Here are Young's modulus, elastic constant C44 and volume per atom for 9 crystals of space group P4/nmm. Every value was calculated with PET-MAD-S 1.6, using UPET.

| crystal | Young's modulus (GPa) | C44 (GPa) | volume per atom (Å³) |
|---|---|---|---|
| TiNbN2 | 322 | 82.7 | 10.18 |
| ScInN2 | 303 | 138.2 | 11.94 |
| WO3 | 215 | 53.3 | 13.89 |
| WMoO6 | 189 | 45.8 | 14.08 |
| CaClF | 66 | 33.8 | 17.17 |
| MgAgP | 93 | 37.0 | 17.63 |
| ThBrN | 94 | 30.7 | 21.82 |
| LaTeF | 78 | 32.8 | 23.81 |
| BaZnPdSb2 | 66 | 32.8 | 25.26 |

Crystals with a higher elastic constant C44 mostly have a smaller volume per atom, though not in every case. BaZnPdSb2 goes against this: its elastic constant C44 is higher than that of ThBrN (32.8 GPa against 30.7 GPa), yet its volume per atom is larger, 25.26 Å³ against 21.82 Å³. Of all entries, BaZnPdSb2 shows the largest volume per atom, 25.26 Å³, and TiNbN2 the smallest, 10.18 Å³.